### Crystals of space group Fmmm that contain gallium: calculated formation energy, volume per atom and lattice parameter b

The table lists the formation energy, volume per atom and lattice parameter b of 6 crystals of space group Fmmm that contain gallium, which we calculate with PET-OMAD-S in UPET. Unlike the other columns, the mean atomic mass follows directly from the formula.

```json
[
  {"crystal": "Sc2GaInN4", "formation energy (eV/atom)": -0.9860, "volume per atom (Å³)": 11.15, "mean atomic mass (u)": 41.3, "b (Å)": 8.94},
  {"crystal": "GaTlTeSe", "formation energy (eV/atom)": -0.4225, "volume per atom (Å³)": 27.59, "mean atomic mass (u)": 120.2, "b (Å)": 11.48},
  {"crystal": "Y2Sc4AlGaN8", "formation energy (eV/atom)": -1.6102, "volume per atom (Å³)": 11.43, "mean atomic mass (u)": 35.4, "b (Å)": 9.24},
  {"crystal": "GaTlSeS", "formation energy (eV/atom)": -0.5698, "volume per atom (Å³)": 24.20, "mean atomic mass (u)": 96.3, "b (Å)": 10.96},
  {"crystal": "GaInTeSe", "formation energy (eV/atom)": -0.3585, "volume per atom (Å³)": 26.73, "mean atomic mass (u)": 97.8, "b (Å)": 11.40},
  {"crystal": "BaAl2Ga2", "formation energy (eV/atom)": -0.3362, "volume per atom (Å³)": 22.40, "mean atomic mass (u)": 66.1, "b (Å)": 10.90}
]
```

Every crystal keeps its place whether we sort by volume per atom or by lattice parameter b. The 3 crystals that contain selenium have a mean lattice parameter b of 11.28 Å, the others one of 9.69 Å.